Crystals of two elements, computed elastic constant C12, density and Poisson's ratio

For 16 crystals of two elements, the elastic constant C12, density and Poisson's ratio were calculated with PET-OMat-S using UPET 0.3.1. The results are collected in the following table.

```
crystal,structure,C12 (GPa),density (g/cm³),Poisson's ratio
TiMo,CsCl type,152.39,7.566,0.4805
Al2Au,antifluorite,78.36,7.526,0.4797
Ti3Mo5,Im-3m,153.99,8.218,0.4656
HfAg3,Cu3Au type,98.06,10.953,0.4212
YSe,rock salt,22.34,5.808,0.3939
NiW2,I4/mmm,248.21,16.184,0.3936
AlAg7,Fm-3m,82.22,9.287,0.3733
AlPd3,I4/mcm,86.56,9.625,0.3686
Ti3W5,R32,166.37,13.479,0.3631
Co3Pb2,R-3m,65.67,11.517,0.3284
CaPt2,cubic Laves,98.35,12.488,0.3168
NiIr,P-3m1,181.62,16.042,0.3156
NbP,I4_1md,150.87,6.367,0.2521
Mn8N,Fm-3m,90.72,7.871,0.2126
SiGe,wurtzite,43.28,3.810,0.2077
TaS4,P4/mcc,23.60,5.531,0.1641
```

Crystals with a higher elastic constant C12 tend to have a higher density as well. NbP and Co3Pb2 run against this tendency. NbP has the higher elastic constant C12 of the two (150.87 GPa against 65.67 GPa), yet its density is lower (6.367 g/cm³ against 11.517 g/cm³). Another exception concerns TiMo and AlPd3. Of the two, TiMo has the higher elastic constant C12, 152.39 GPa as opposed to 86.56 GPa. Its density, however, is lower than that of AlPd3, at 7.566 g/cm³ against 9.625 g/cm³. Of the crystals in the table, 3 contain titanium. Their mean elastic constant C12 is 157.58 GPa, while that of the other crystals is 97.68 GPa.